We calculated the maximum atomic spin moments of 8 crystals that contain nickel. The method was BLYP. The program was SIESTA. The results are collected in the table below. Before these calculations, the structures were relaxed. The method used for that step was PBEsol. The column with the mean atomic mass needs no calculation. You can get it from the formula alone.

| crystal | mean atomic mass (u) | max. spin moment of an atom (μB) |
|---|---|---|
| NiPtRh6 (P-6m2) | 108.90 | 0.808 |
| VNiPd (P4/nmm) | 72.02 | 0.884 |
| MnCoNi4Pt2Mo8 (I4/mmm) | 94.15 | 0.964 |
| Cd2Co3Ni3N2 (P4mm) | 60.57 | 1.072 |
| CoNiPt2 (Pmmm) | 126.95 | 1.835 |
| FeCo2NiB2 (Fmm2) | 42.34 | 2.016 |
| Fe2NiPt5 (I4/mmm) | 143.22 | 3.100 |
| MnFeNiPt (Pmmm) | 91.14 | 3.214 |

Sorting the crystals by maximum atomic spin moment does not sort them by mean atomic mass. No clear link between the two appears here. Some crystals contain iron. There are 3 of them. On average, their maximum atomic spin moment is 2.777 μB. For the others, the average is 1.113 μB. Let us start with the maximum atomic spin moment. MnFeNiPt has the largest maximum atomic spin moment in the table, at 3.214 μB. NiPtRh6 has the smallest, at 0.808 μB.